**Table of formation energy, density and volume per atom for crystals of space group R3m**

This table gives formation energy, density and volume per atom for 6 crystals of space group R3m. They were computed in SevenNet 0.13.0 at the SevenNet-0 level. The column of mean atomic mass is derived from the formula alone and involves no calculation.

```json
[
  {"crystal": "TiTaCN", "mean atomic mass (u)": 64, "formation energy (eV/atom)": -1.161, "density (g/cm³)": 10.053, "volume per atom (Å³)": 10.52},
  {"crystal": "V2GeC", "mean atomic mass (u)": 47, "formation energy (eV/atom)": -0.540, "density (g/cm³)": 6.462, "volume per atom (Å³)": 11.98},
  {"crystal": "AlAuTeSe", "mean atomic mass (u)": 108, "formation energy (eV/atom)": -0.377, "density (g/cm³)": 6.286, "volume per atom (Å³)": 28.43},
  {"crystal": "Mg2Cd3O5", "mean atomic mass (u)": 47, "formation energy (eV/atom)": -1.634, "density (g/cm³)": 5.127, "volume per atom (Å³)": 15.09},
  {"crystal": "MgSnN2", "mean atomic mass (u)": 43, "formation energy (eV/atom)": -0.266, "density (g/cm³)": 4.898, "volume per atom (Å³)": 14.50},
  {"crystal": "LiGaTe2", "mean atomic mass (u)": 83, "formation energy (eV/atom)": -0.568, "density (g/cm³)": 4.552, "volume per atom (Å³)": 30.26}
]
```

At 30.26 Å³, the volume per atom of LiGaTe2 is the largest in the table. The smallest is that of TiTaCN, at 10.52 Å³. The volume per atom and the density tend to move in opposite directions: a larger volume per atom usually goes with a lower density. AlAuTeSe and MgSnN2 go against this tendency. The volume per atom of AlAuTeSe is larger (28.43 Å³ against 14.50 Å³), yet its density is higher: 6.286 g/cm³ against 4.898 g/cm³. The higher density of AlAuTeSe compared with MgSnN2 comes from heavier atoms. Their mean mass is 108 u against 43 u, which more than offsets the larger volume per atom of AlAuTeSe, since density is mass over volume per atom.